## Table of heat capacity at 300 K and elastic constant C11 for crystals of two elements

I calculated the heat capacity at 300 K and elastic constant C11 of 7 crystals of two elements with LDA, using VASP, and collected the results in the table below.

```
crystal     structure  isobaric heat capacity at 300 K (J/(K·mol of atoms))  C11 (GPa)
NbB2           P6/mmm                                                  16.4        647
BP           wurtzite                                                  14.6        425
AlRh        CsCl type                                                  22.6        331
Mg2Si    antifluorite                                                  22.8        123
ZnSe         wurtzite                                                  23.7        114
AlSb      zinc blende                                                  22.8         83
CdS       zinc blende                                                  23.0         82
```

The heat capacity at 300 K ranges from 14.6 J/(K·mol of atoms) for BP up to 23.7 J/(K·mol of atoms) for ZnSe. I see a tendency for crystals with a higher elastic constant C11 to have a lower heat capacity at 300 K, with some exceptions. Compare NbB2 with BP. With 647 GPa against 425 GPa, NbB2 has a higher elastic constant C11, yet its heat capacity at 300 K of 16.4 J/(K·mol of atoms) is higher than the 14.6 J/(K·mol of atoms) of BP.